Below are calculated values of the mean nearest-neighbour distance and density of states near the Fermi level for 14 crystals that contain aluminium. The method is MS2, and the program is VASP 6.6.1. Unlike the other columns, the mean atomic mass comes from the formula alone.

```
crystal,structure,mean nearest-neighbour distance (Å),mean atomic mass (u),DOS within 0.2 eV of the Fermi level (states/eV per atom)
Sc3AlC,Pm-3m,2.4431,35,0.14
V2AlC,P6_3/mmc,2.1904,35,0.55
TiAl3Ni2,P4/mmm,2.5282,41,0.52
NbAl3,I4/mmm,2.7092,43,0.12
AlGaAsN,R3m,2.0563,46,0.12
Al2CoRu,I4/mmm,2.5126,53,0.31
Y3AlO,Pm-3m,2.5502,62,0.58
Al3Ni2Pt,P4/mmm,2.5082,66,0.38
Mg2AlTl,F-43m,3.0605,70,0.42
Al5NiCuPt2,P3m1,2.4559,72,0.51
Al2Ir,antifluorite,2.5313,82,0.42
Ta2AlC,P6_3/mmc,2.3353,100,0.33
AlPt,CsCl type,2.6465,111,0.33
AlAu2,I4/mmm,2.7195,140,0.24
```

In this table, the density of states near the Fermi level and the mean nearest-neighbour distance show no clear relation. The density of states near the Fermi level averages 0.47 states/eV per atom over the 3 crystals that contain nickel. Over the rest it averages 0.32 states/eV per atom.